Calculated transverse speed of sound, elastic constant C44 and band gap of crystals of three elements

The table lists the calculated transverse speed of sound, elastic constant C44 and band gap of 14 crystals of three elements. All values were obtained with optB88-vdW in CP2K.

<table>
<tr><th>crystal</th><th>structure</th><th>transverse speed of sound (km/s)</th><th>C44 (GPa)</th><th>band gap (eV)</th></tr>
<tr><td>LiAgCl2</td><td>R3m</td><td>1.1</td><td>4</td><td>2.3</td></tr>
<tr><td>KZnBi</td><td>P4/nmm</td><td>1.3</td><td>7</td><td>0.0</td></tr>
<tr><td>Cs2SnI6</td><td>Fm-3m</td><td>1.1</td><td>9</td><td>0.0</td></tr>
<tr><td>K2PtH4</td><td>I4/mmm</td><td>1.6</td><td>9</td><td>2.6</td></tr>
<tr><td>Cs2HfI6</td><td>Fm-3m</td><td>1.2</td><td>10</td><td>2.1</td></tr>
<tr><td>La2CdS4</td><td>spinel</td><td>2.1</td><td>21</td><td>1.0</td></tr>
<tr><td>LaTlS2</td><td>R-3m</td><td>2.0</td><td>25</td><td>1.9</td></tr>
<tr><td>CsBiS2</td><td>R-3m</td><td>2.0</td><td>28</td><td>1.2</td></tr>
<tr><td>LiTaTe2</td><td>P6_3/mmc</td><td>2.1</td><td>33</td><td>0.6</td></tr>
<tr><td>LiAlS2</td><td>R-3m</td><td>4.4</td><td>35</td><td>2.6</td></tr>
<tr><td>GaAlSb2</td><td>P-4m2</td><td>2.5</td><td>36</td><td>0.3</td></tr>
<tr><td>TiPdSn</td><td>half-Heusler</td><td>2.4</td><td>52</td><td>0.5</td></tr>
<tr><td>TiPdGe</td><td>half-Heusler</td><td>2.6</td><td>66</td><td>0.7</td></tr>
<tr><td>CaSnO3</td><td>cubic perovskite</td><td>4.1</td><td>75</td><td>1.2</td></tr>
</table>

Across the table, the elastic constant C44 mostly increases with the transverse speed of sound. La2CdS4 and CsBiS2 depart from this tendency. The transverse speed of sound of La2CdS4 is higher (2.1 km/s against 2.0 km/s), but its elastic constant C44 is lower (21 GPa against 28 GPa).

The elastic constant C44 is highest for CaSnO3, at 75 GPa, and lowest for LiAgCl2, at 4 GPa. The mean elastic constant C44 is 45 GPa among the 3 crystals that contain tin and 25 GPa among the others.